### Numerical experiment: lattice parameter c and minimum optical phonon frequency of crystals of space group P6_3mc

The table lists the lattice parameter c and minimum optical phonon frequency of 13 crystals of space group P6_3mc, all calculated with LDA in CP2K.

| crystal | c (Å) | min. optical phonon at Γ (cm⁻¹) |
|---|---|---|
| Al2TeSe | 16.6474 | 18.42 |
| ZnPbTe2 | 16.6366 | 13.15 |
| GaInSeS | 15.9174 | 16.65 |
| GaInS2 | 15.6399 | 20.25 |
| ZnHgSe2 | 13.5870 | 22.28 |
| CsSnAs | 13.3992 | 37.13 |
| MoTeSe | 13.2956 | 27.04 |
| ZnHgS2 | 13.0068 | 24.27 |
| RbSnAs | 12.9258 | 37.93 |
| MoSeS | 12.3593 | 31.84 |
| CaHgSO | 12.0978 | 18.34 |
| TiSiC2 | 10.5555 | 79.03 |
| GeC | 10.4375 | 124.36 |

The highest minimum optical phonon frequency belongs to GeC (124.36 cm⁻¹) and the lowest to ZnPbTe2 (13.15 cm⁻¹). Sorting the table by lattice parameter c shows the minimum optical phonon frequency decreasing for the most part. A departure from this is found for CsSnAs and CaHgSO. Although the lattice parameter c of CsSnAs is larger (13.3992 Å versus 12.0978 Å), its minimum optical phonon frequency is higher (37.13 cm⁻¹ versus 18.34 cm⁻¹). TiSiC2 and GeC are close in lattice parameter c, at 10.5555 Å and 10.4375 Å, yet distinctly apart in minimum optical phonon frequency, at 79.03 cm⁻¹ and 124.36 cm⁻¹.